The table lists the density of states near the Fermi level and maximum zone-centre phonon frequency without LO shift of 12 crystals of space group P4/mmm, calculated with r2SCAN in VASP. The mean atomic mass was obtained from the formula of each crystal, not calculated.

```
crystal,DOS within 0.2 eV of the Fermi level (states/eV per atom),mean atomic mass (u),"max. phonon at Γ, no LO shift (cm⁻¹)"
ScTiN2,0.29,30.2,602
TiMoCN,0.52,42.5,564
NiRuSi2,0.29,54.0,455
Al2Ir,0.27,82.1,380
NbAl6W,0.39,54.8,380
Al2Pt,0.39,83.0,336
AlCu2W,0.23,84.5,312
TiAl3,0.73,32.2,299
MgPd,0.28,65.4,253
NiW,0.85,121.3,224
NiPd2Sn,0.43,97.6,217
La2CuAg,0.89,112.3,114
```

- Of all entries, ScTiN2 has the highest maximum zone-centre phonon frequency without LO shift, at 602 cm⁻¹, and La2CuAg the lowest maximum zone-centre phonon frequency without LO shift, at 114 cm⁻¹.
- The maximum zone-centre phonon frequency without LO shift is usually lower where the mean atomic mass is higher.
- The trend does not hold for Al2Ir and TiAl3, among others: Al2Ir has the higher mean atomic mass of the two (82.1 u against 32.2 u) but a higher maximum zone-centre phonon frequency without LO shift (380 cm⁻¹ against 299 cm⁻¹).